Crystals that contain gold: volume per atom and density

We calculate the volume per atom and density of 10 crystals that contain gold with MACE-MPA-0 in MACE 0.3.16, and the following table reports the results. The mean atomic mass does not come from the calculations. It follows directly from the formula.

| crystal | structure | volume per atom (Å³) | density (g/cm³) | mean atomic mass (u) |
|---|---|---|---|---|
| Mg3Au | P6_3/mmc | 20.43 | 5.485 | 67.5 |
| LaAuO3 | R-3c | 14.09 | 9.046 | 76.8 |
| MnInNiAu | F-43m | 16.19 | 10.908 | 106.4 |
| TiAu | P-3m1 | 17.79 | 11.427 | 122.4 |
| MgInAu2Sn | P-6m2 | 23.42 | 9.242 | 130.4 |
| HfGaAu | P-6m2 | 18.29 | 13.470 | 148.4 |
| YAuPb | half-Heusler | 26.94 | 10.132 | 164.4 |
| Au2Sb | P4/nmm | 21.47 | 13.292 | 171.9 |
| CdAu3 | Cu3Au type | 18.64 | 15.667 | 175.8 |
| Au8S | Immm | 19.70 | 15.060 | 178.6 |

The density and the mean atomic mass largely move together: where the density is higher, the mean atomic mass is usually higher too. MnInNiAu and MgInAu2Sn depart from the trend. With a density of 10.908 g/cm³, MnInNiAu exceeds MgInAu2Sn (9.242 g/cm³), yet the mean atomic mass of MnInNiAu, 106.4 u, is lower than that of MgInAu2Sn, 130.4 u. Density equals mean atomic mass over volume per atom. The atoms of MgInAu2Sn are heavier than those of MnInNiAu, but the volume per atom, 23.42 Å³ against 16.19 Å³, is larger still in proportion, and so MgInAu2Sn is the less dense crystal. TiAu and YAuPb form a further exception. TiAu has the higher density (11.427 g/cm³ against 10.132 g/cm³), but its mean atomic mass of 122.4 u is lower than the 164.4 u of YAuPb. The heavier atoms of YAuPb would by themselves make it denser than TiAu. The room they take up reverses this: the volume per atom is 26.94 Å³ for YAuPb and 17.79 Å³ for TiAu. Among these crystals, CdAu3 has the highest density, 15.667 g/cm³, and Mg3Au the lowest, 5.485 g/cm³.